This covers 11 crystals that contain yttrium. For each one the table gives effective hole mass, minimum direct gap and formation energy, calculated with PBE in CP2K 2026.2.

| crystal | hole mass (mₑ) | minimum direct gap (eV) | formation energy (eV/atom) |
|---|---|---|---|
| YAlGa4N6 (P3m1) | 0.6 | 1.785 | -0.723 |
| Y2TeS2 (I4_1md) | 1.4 | 1.715 | -1.578 |
| Y2Tl2S3O (Pm) | 0.4 | 1.831 | -1.758 |
| YGa2InO6 (P-3m1) | 2.0 | 1.906 | -2.164 |
| LiYSeO (P3m1) | 0.6 | 1.856 | -2.172 |
| YScAlBiO6 (R3) | 3.0 | 2.511 | -2.635 |
| BaCaYPO6 (F-43m) | 1.4 | 4.332 | -2.742 |
| YNbO4 (Cmmm) | 2.3 | 2.327 | -3.004 |
| YScAl2O6 (P2_1/c) | 1.5 | 3.281 | -3.071 |
| YTaO4 (I4_1md) | 2.0 | 3.559 | -3.218 |
| LuYO3 (R-3c) | 0.8 | 3.108 | -3.388 |

If you sort by formation energy, the minimum direct gap mostly drops as you go. A higher formation energy tends to mean a smaller minimum direct gap. LuYO3 and BaCaYPO6 are a counterexample. With -2.742 eV/atom against -3.388 eV/atom, BaCaYPO6 has the higher formation energy. But its minimum direct gap is larger: 4.332 eV, against 3.108 eV for LuYO3. Of all these crystals, BaCaYPO6 has the largest minimum direct gap and Y2TeS2 the smallest. The values are 4.332 eV and 1.715 eV.